## Worked example with crystals of space group P-6m2: volume per atom and density

In this example, MACE and MACE-MPA-0 were used to calculate the volume per atom and density for 8 crystals of space group P-6m2, and the results are collected in the table below. Strictly speaking, the mean atomic mass is not a result of these calculations but a value that follows from the formula.

| crystal | volume per atom (Å³) | mean atomic mass (u) | density (g/cm³) |
|---|---|---|---|
| CsRbMg2Cl6 | 29.238 | 48.0 | 2.724 |
| Na6BiSb | 30.424 | 58.6 | 3.198 |
| SrAlSi | 24.566 | 47.6 | 3.215 |
| ZnBeS2 | 17.784 | 34.6 | 3.233 |
| Na2LiNbO4 | 12.859 | 26.2 | 3.387 |
| Fe3GeS4O | 17.785 | 42.7 | 3.988 |
| KYCr2O6 | 12.102 | 32.8 | 4.501 |
| TaFeN2 | 10.379 | 66.2 | 10.592 |

As a general pattern, the density tends to be lower where the volume per atom is larger. Some crystals may not follow it. Exceptions do occur, such as Na6BiSb compared with CsRbMg2Cl6. With 30.424 Å³ against 29.238 Å³, Na6BiSb has the larger volume per atom, but its density (3.198 g/cm³) is higher than that of CsRbMg2Cl6 (2.724 g/cm³). Compare the mean atomic masses: 58.6 u for Na6BiSb and 48.0 u for CsRbMg2Cl6. This explains why Na6BiSb is the denser crystal even though its volume per atom is larger, because density is mean atomic mass divided by volume per atom. If we average separately, the 3 crystals that contain oxygen reach a mean volume per atom of 14.249 Å³, and the rest reach 22.478 Å³.